Values of electron affinity and mean nearest-neighbour distance for films with (11-20) faces that contain oxygen

Listed below are 8 films with (11-20) faces that contain oxygen with their electron affinity and mean nearest-neighbour distance. All values were computed with PBEsol using VASP.

| crystal | crystal structure | film | electron affinity (eV) | mean nearest-neighbour distance (Å) |
|---|---|---|---|---|
| BeO(11-20) | wurtzite | 13.5 Å | 1.24 | 1.611 |
| ScAlO3(11-20) | R3m | 11.2 Å | 2.49 | 1.873 |
| MgO(11-20) | wurtzite | 6.6 Å | 2.63 | 1.922 |
| Al2O3(11-20) | R3m | 4.5 Å | 3.56 | 1.773 |
| TiSbO3(11-20) | R3m | 5.6 Å | 3.59 | 1.922 |
| TaCuO3(11-20) | R-3c | 5.2 Å | 3.69 | 1.875 |
| Mg2ZnCdO4(11-20) | R-3m | 7.7 Å | 4.21 | 2.074 |
| BaTaSbO6(11-20) | P312 | 10.7 Å | 4.70 | 2.014 |

The table shows a broad positive relation between mean nearest-neighbour distance and electron affinity: a larger mean nearest-neighbour distance usually accompanies a larger electron affinity. Counter to this, MgO(11-20) combines a larger mean nearest-neighbour distance than TaCuO3(11-20) (1.922 Å against 1.875 Å) with a smaller electron affinity (2.63 eV against 3.69 eV).